Crystals that contain oxygen: volume per atom and Fermi velocity

The volume per atom and Fermi velocity listed here for 15 crystals that contain oxygen are calculated values. We obtained them with PBE in CP2K. The mean atomic mass in the table is not a result of the calculations. It follows directly from the formula.

| crystal | structure | mean atomic mass (u) | volume per atom (Å³) | mean Fermi velocity (×10⁵ m/s) |
|---|---|---|---|---|
| CoO | rock salt | 37 | 9.665 | 0.91 |
| NaNiO2 | R-3m | 28 | 10.204 | 1.40 |
| AgAuO | half-Heusler | 107 | 16.428 | 1.41 |
| TcO2 | fluorite | 43 | 9.676 | 1.68 |
| AuBiO2 | P4mm | 109 | 16.659 | 2.70 |
| LiNiSO | P3m1 | 28 | 11.703 | 2.85 |
| NaTiO2 | R-3m | 26 | 10.721 | 2.91 |
| LiTiO2 | R-3m | 22 | 9.232 | 3.53 |
| V2CO | R-3m | 32 | 9.354 | 4.00 |
| Ti2CO | R-3m | 31 | 10.100 | 4.55 |
| In2CO | R-3m | 64 | 14.134 | 4.96 |
| CuBiO2 | P4mm | 76 | 15.276 | 5.00 |
| Zr2CO | R-3m | 53 | 12.841 | 6.57 |
| ZrHfNO | R3m | 75 | 11.995 | 6.59 |
| NaWO2 | R-3m | 60 | 10.560 | 6.94 |

In this table the mean atomic mass and the Fermi velocity show no clear relation. Of the crystals in the table, 4 contain carbon. Their Fermi velocity averages 5.02 ×10⁵ m/s, while the other crystals average 3.27 ×10⁵ m/s. The Fermi velocity ranges from 0.91 ×10⁵ m/s for CoO to 6.94 ×10⁵ m/s for NaWO2.